**Computed values of density, volume per atom and density of states near the Fermi level for crystals of space group P6_3/mmc that contain copper**

GPAW 26.7.0 calculations with PBE provided the density, volume per atom and density of states near the Fermi level of the 11 crystals of space group P6_3/mmc that contain copper in the table.

| crystal | density (g/cm³) | volume per atom (Å³) | DOS within 0.2 eV of the Fermi level (states/eV per atom) |
|---|---|---|---|
| CsCuCl3 | 3.57 | 28.177 | 0.820 |
| NaCuAs | 4.20 | 21.269 | 0.650 |
| BaCu | 4.58 | 36.407 | 0.648 |
| CsCuI3 | 4.92 | 38.946 | 0.906 |
| BaCuP | 5.38 | 23.850 | 0.152 |
| NaCuSn | 5.59 | 20.307 | 0.374 |
| Zn3Cu | 7.83 | 13.765 | 0.217 |
| LiCuPb | 8.17 | 18.803 | 0.279 |
| Cu | 8.73 | 12.081 | 0.314 |
| Cu3Sn | 8.75 | 14.669 | 0.270 |
| ZrCuPb | 10.13 | 19.787 | 0.388 |

The density ranges from 3.57 g/cm³ for CsCuCl3 to 10.13 g/cm³ for ZrCuPb. The volume per atom tends to fall as the density rises across the table.

ZrCuPb departs from this tendency: its density is higher than that of Zn3Cu (10.13 g/cm³ against 7.83 g/cm³), yet its volume per atom is larger (19.787 Å³ against 13.765 Å³). For ZrCuPb, the larger volume per atom is more than offset by a higher mean atomic mass, 120.7 u compared with 64.9 u for Zn3Cu, and ZrCuPb is consequently denser than Zn3Cu.